Below are 12 films with (001) faces, each with its density of states near the Fermi level, mean nearest-neighbour distance and surface energy as calculated with r2SCAN+SOC in the unnamed code.

| crystal | crystal structure | film | DOS within 0.2 eV of the Fermi level (states/eV per atom) | mean nearest-neighbour distance (Å) | surface energy (J/m²) |
|---|---|---|---|---|---|
| InTe(001) | rock salt | 12.6 Å | 0.40 | 3.041 | 0.215 |
| Nb(001) | bcc | 14.7 Å | 1.06 | 2.802 | 2.437 |
| Nb2W(001) | I4/mmm | 14.6 Å | 0.96 | 2.760 | 2.608 |
| Pt(001) | fcc | 9.9 Å | 1.58 | 2.754 | 2.098 |
| Pd(001) | fcc | 5.8 Å | 2.04 | 2.743 | 1.750 |
| CaRu4Sn6(001) | I-42m | 14.7 Å | 0.69 | 2.671 | 1.475 |
| Cu3Sn(001) | Pmmn | 14.3 Å | 0.35 | 2.592 | 0.889 |
| HfC(001) | rock salt | 7.0 Å | 0.14 | 2.264 | 1.907 |
| ZrN(001) | rock salt | 18.2 Å | 0.31 | 2.257 | 1.548 |
| HfTa2C3(001) | I4/mmm | 20.2 Å | 0.31 | 2.201 | 1.751 |
| Hf2TiCN2(001) | I4/mmm | 13.7 Å | 0.28 | 2.182 | 1.156 |
| ThB12(001) | Fm-3m | 11.3 Å | 0.27 | 1.785 | 3.627 |

Crystals with a higher density of states near the Fermi level mostly have a larger mean nearest-neighbour distance too. InTe(001) and Pd(001) are one counterexample. The density of states near the Fermi level of Pd(001) (2.04 states/eV per atom) is higher than that of InTe(001) (0.40 states/eV per atom), but the mean nearest-neighbour distance of Pd(001) (2.743 Å) is smaller than that of InTe(001) (3.041 Å). The density of states near the Fermi level ranges from 0.14 states/eV per atom for HfC(001) up to 2.04 states/eV per atom for Pd(001). Averaged over the 3 crystals that contain carbon, the density of states near the Fermi level is 0.24 states/eV per atom. Over the remaining ones it is 0.85 states/eV per atom.